The table lists distance to the site's neighbours and change in volume per atom for 18 point defects in crystals that contain indium. All values were calculated with PBEsol in the unnamed code.

| crystal | crystal structure | defect | mean distance to neighbours (Å) | change in volume (%) |
|---|---|---|---|---|
| InGaZnO4 | R3m | Mn-doped, cell of 49 atoms | 2.053 | -1.2 |
| LiIn3 | Cu3Au type | Ga-doped, cell of 32 atoms | 3.106 | -1.1 |
| InAgSe2 | I-42d | Ga-doped, cell of 40 atoms | 2.439 | -1.1 |
| GaInP2 | Pmn2_1 | Fe-doped, cell of 32 atoms | 2.272 | -0.9 |
| In2Pt | antifluorite | 2.5% Ga | 2.637 | -0.4 |
| Ga2InSbAs2 | Imm2 | 25% Si, −1% biaxial strain in the (001) plane | 2.457 | -0.2 |
| In3Pd2 | P-3m1 | Pt-doped, cell of 30 atoms | 2.881 | 0.1 |
| Cr4InCuSe8 | F-43m | Cl-doped, cell of 28 atoms | 2.607 | 0.8 |
| In6SbAsP4 | C222 | Sn-doped, cell of 24 atoms | 2.665 | 1.2 |
| LiInO | P4/mmm | F-doped, cell of 24 atoms | 2.268 | 1.3 |
| AlGa3In4N8 | Cm | Pb-doped, cell of 32 atoms | 2.254 | 1.4 |
| InO | I4/mmm | 5.56% Pb | 2.277 | 2.1 |
| In2O3 | Ia-3 | Ce-doped, cell of 40 atoms | 2.264 | 2.2 |
| ScAlIn2O6 | R3 | Sn-doped, cell of 40 atoms | 2.096 | 3.4 |
| Ba2In2O5 | Ima2 | P-doped, cell of 36 atoms | 2.460 | 3.6 |
| GaInCu2O4 | Pmma | Hg-doped, cell of 32 atoms | 2.293 | 3.9 |
| GaIn3P4 | Amm2 | 25% Se | 2.651 | 6.7 |
| AlIn2N3 | Cm | 16.7% Si | 2.459 | 10.4 |

The distance to the site's neighbours is largest for Ga-doped LiIn3 (3.106 Å) and smallest for Mn-doped InGaZnO4 (2.053 Å). No clear link between the distance to the site's neighbours and the change in volume per atom appears here. Of the crystals in the table, 7 contain oxygen. Mean distance to the site's neighbours of this group: 2.244 Å. Mean distance to the site's neighbours of the others: 2.584 Å. Ga-doped InAgSe2 and P-doped Ba2In2O5 have nearly the same distance to the site's neighbours, 2.439 Å and 2.460 Å. Their change in volume per atom differs clearly: -1.1 % against 3.6 %.